For 12 films with (001) faces, the density of states near the Fermi level and surface energy were calculated with PBEsol using VASP 6.6.1, and the results are collected in the table below.

| crystal | crystal structure | film | DOS within 0.2 eV of the Fermi level (states/eV per atom) | surface energy (J/m²) |
|---|---|---|---|---|
| Co(001) | fcc | 13.8 Å | 1.2 | 2.96 |
| NbPS(001) | Immm | 6.0 Å | 0.5 | 1.57 |
| HfSi(001) | Pnma | 7.8 Å | 0.8 | 2.60 |
| TiAu4(001) | I4/m | 5.9 Å | 0.9 | 1.72 |
| GaAu(001) | Pnma | 12.7 Å | 0.3 | 1.08 |
| Mg3Ru2(001) | P4_132 | 5.2 Å | 0.6 | 1.59 |
| GdP(001) | rock salt | 11.3 Å | 0.1 | 0.83 |
| Au(001) | fcc | 6.1 Å | 0.3 | 1.20 |
| Zn2Cu5(001) | C2/m | 17.5 Å | 0.3 | 1.78 |
| CoP(001) | Pnma | 10.9 Å | 0.4 | 1.79 |
| Ti(001) | fcc | 14.2 Å | 1.9 | 1.78 |
| BeAu(001) | P2_13 | 11.6 Å | 0.2 | 1.33 |

Sorting the table by surface energy shows the density of states near the Fermi level generally increasing as well, with some exceptions. The tendency does not hold for Zn2Cu5(001) and NbPS(001). The surface energy is 1.78 J/m² for Zn2Cu5(001) and 1.57 J/m² for NbPS(001), while the density of states near the Fermi level is 0.3 states/eV per atom and 0.5 states/eV per atom respectively, so the density of states near the Fermi level of Zn2Cu5(001) is lower. Although the surface energy of CoP(001) (1.79 J/m²) is close to that of Ti(001) (1.78 J/m²), their density of states near the Fermi level differs markedly: 0.4 states/eV per atom against 1.9 states/eV per atom. In terms of density of states near the Fermi level, the extremes are Ti(001) (1.9 states/eV per atom) and GdP(001) (0.1 states/eV per atom).